We ran HSE06 calculations in VASP for 8 crystals that contain oxygen, and the table shows the resulting density and mean nearest-neighbour distance. Mean atomic masses are taken from the formulas and are not part of the calculated output.

\begin{tabular}{lrrrr}
\hline
crystal & structure & density (g/cm³) & mean atomic mass (u) & mean nearest-neighbour distance (Å) \\
\hline
Ga2CuAgO4 & P-6m2 & 6.73 & 46.86 & 1.957 \\
AlAgO2 & R-3m & 6.27 & 41.71 & 1.966 \\
SnO2 & rutile & 6.92 & 50.24 & 2.060 \\
PbO & rock salt & 10.50 & 111.60 & 2.603 \\
BaSrBi2O6 & Cm & 7.67 & 73.89 & 2.222 \\
Sr2NbAlO6 & P4/mmm & 5.48 & 39.11 & 2.100 \\
HgO & wurtzite & 10.18 & 108.29 & 2.232 \\
BaTi2PbO6 & P4mm & 7.03 & 53.63 & 2.043 \\
\hline
\end{tabular}

- There is a general trend in the table for the mean nearest-neighbour distance to be larger where the density is higher.
- One exception is Ga2CuAgO4. Its density is higher than that of Sr2NbAlO6 (6.73 g/cm³ against 5.48 g/cm³), yet its mean nearest-neighbour distance is smaller (1.957 Å against 2.100 Å).
- At the upper end of the mean nearest-neighbour distance range is PbO, with 2.603 Å. At the lower end is Ga2CuAgO4, with 1.957 Å.